Here I collect 7 point defects in crystals that contain cobalt and give their distance to the site's neighbours and change in volume per atom, each calculated with PET-OMat-S using UPET.

| crystal | crystal structure | defect | mean distance to neighbours (Å) | change in volume (%) |
|---|---|---|---|---|
| Fe5Co4Pt | P4/mmm | 12.5% Ni | 2.6089 | -0.04 |
| Li2TiCoO4 | C2/m | 8.33% Ni | 2.1235 | 0.17 |
| Co2NiAg | P3m1 | 12.5% Cu | 2.5562 | 0.29 |
| Zr2FeCo3 | R-3m | 25% Na | 2.9150 | 0.47 |
| Fe2Co3Ni3 | P-4m2 | 8.33% Pd | 2.5572 | 1.57 |
| Co2NiS4 | spinel | Sb-doped, cell of 28 atoms | 2.4886 | 5.94 |
| CrCoSi2 | P2_1 | 25% Sn | 2.7591 | 11.90 |

As far as this table goes, the change in volume per atom does not follow the distance to the site's neighbours in any recognisable way. Of the crystals in the table, 3 contain iron. Their mean change in volume per atom is 0.67 %, while the others average 4.58 %.